# Films with (11-20) faces: band gap, ionisation energy and mean nearest-neighbour distance

VASP calculations with PBE supplied the band gap, ionisation energy and mean nearest-neighbour distance of the 16 films with (11-20) faces tabulated below.

```
crystal              crystal structure                   film  band gap (eV)  ionisation energy (eV)  mean nearest-neighbour distance (Å)
CaClF(11-20)                  P6_3/mmc                  7.8 Å            5.3                    7.06                               2.4323
Li4BrCl3(11-20)                   R-3m                  7.4 Å            4.8                    6.58                               2.3826
ScGaIn2O6(11-20)                 P-6m2                  3.4 Å            2.1                    6.28                               1.9697
Mg2ZnTe2S(11-20)                  P3m1                  4.3 Å            2.5                    5.80                               2.5138
CdHgSeS(11-20)                       –  9 Å, S at the surface            1.2                    5.70                               2.5345
Al4GaP5(11-20)                     R3m                  5.8 Å            0.5                    5.58                               2.3540
GaP(11-20)                    wurtzite                  7.8 Å            1.7                    5.55                               2.3422
Ga2In3As3P2(11-20)                 R3m                  4.2 Å            1.7                    5.31                               2.4530
Al2Ga2SbAs3(11-20)                 R3m                  4.2 Å            1.6                    5.31                               2.4570
AlGa2In2As5(11-20)                 R3m                  6.3 Å            0.4                    5.06                               2.5311
AlBN2(11-20)                         –  9 Å, N at the surface            2.5                    5.04                               1.5977
InBP2(11-20)                       R3m                  7.4 Å            0.6                    4.97                               2.0950
B3SbP2(11-20)                     P3m1                  8.5 Å            0.2                    4.93                               1.9871
Ga2SbAs(11-20)                    P3m1                  8.4 Å            1.1                    4.93                               2.5170
Al2In3Sb3As2(11-20)                R3m                  6.7 Å            0.4                    4.90                               2.6592
AlGa4Sb5(11-20)                    R3m                  4.4 Å            1.0                    4.88                               2.6457
```

The band gap ranges from 0.2 eV for B3SbP2(11-20) to 5.3 eV for CaClF(11-20). A larger band gap goes, on the whole, with a higher ionisation energy.

Compared with CdHgSeS(11-20), AlBN2(11-20) has a larger band gap, 2.5 eV against 1.2 eV. Even so, its ionisation energy of 5.04 eV is lower than that of CdHgSeS(11-20), 5.70 eV. Also at odds with the tendency is Ga2SbAs(11-20) relative to AlGa2In2As5(11-20). Its band gap (1.1 eV) is larger than that of AlGa2In2As5(11-20) (0.4 eV), and still its ionisation energy (4.93 eV) is lower than the value for AlGa2In2As5(11-20) (5.06 eV).